This table lists the density and formation energy of 7 crystals that contain vanadium. We calculate all values with LDA in SIESTA 5.4.2.

```
crystal               density (g/cm³)  formation energy (eV/atom)
V13Cu3 (P4/mmm)                 7.160                      0.0789
V6BiSb3 (R3m)                   8.490                     -0.0544
NbVC (P3m1)                     7.143                     -0.4871
TaVO5 (Pm)                      6.326                     -2.9812
VWMo2SeO7 (Cm)                  7.047                     -2.1441
VNi3Si3Ge (Pm)                  6.514                     -0.4056
VRuSi (half-Heusler)            6.681                     -0.2300
```

As a rule, though not without exceptions, the formation energy is higher where the density is higher. Compare NbVC with VRuSi: NbVC has a higher density (7.143 g/cm³ against 6.681 g/cm³), and still its formation energy is lower (-0.4871 eV/atom against -0.2300 eV/atom). V13Cu3 has the highest formation energy in the table, at 0.0789 eV/atom, and TaVO5 has the lowest, at -2.9812 eV/atom.